Below are calculated values of the densities of states near the Fermi level for 11 crystals that contain silicon. The method throughout was LDA, run in FLEUR. The geometries used here come from an earlier relaxation with PBEsol. No calculation was needed for the mean atomic mass, which is fixed by the formula.

\begin{tabular}{lrrr}
\hline
crystal & structure & DOS within 0.2 eV of the Fermi level (states/eV per atom) & mean atomic mass (u) \\
\hline
MnSi & P2\_13 & 0.92 & 41.5 \\
CoNiSi2 & P2\_1 & 0.40 & 43.4 \\
YSi2 & P6/mmm & 0.61 & 48.4 \\
TiNi2PtSi4 & Pm & 0.50 & 59.1 \\
Ni3Pd3Si2Ge & P-6 & 0.25 & 69.3 \\
Ta2MoSi5Ge & Cm & 0.24 & 74.5 \\
Ba3Al2Si2 & Immm & 0.54 & 74.6 \\
HfSi & Pnma & 0.23 & 103.3 \\
SrAu2Si2 & I4/mmm & 0.31 & 107.5 \\
PtSi & Pnma & 0.22 & 111.6 \\
Pt4SiGe3 & Pm & 0.24 & 128.3 \\
\hline
\end{tabular}

Of the crystals listed, MnSi has the highest density of states near the Fermi level, at 0.92 states/eV per atom, whilst PtSi has the lowest, at 0.22 states/eV per atom. Taken across the table, the crystals with the higher density of states near the Fermi level mostly show the lower mean atomic mass. SrAu2Si2 goes against this: its density of states near the Fermi level is higher than that of Ta2MoSi5Ge (0.31 states/eV per atom against 0.24 states/eV per atom), yet its mean atomic mass is higher (107.5 u against 74.5 u). Splitting the table, the 3 crystals that contain germanium average 0.24 states/eV per atom in density of states near the Fermi level, and the rest average 0.47 states/eV per atom.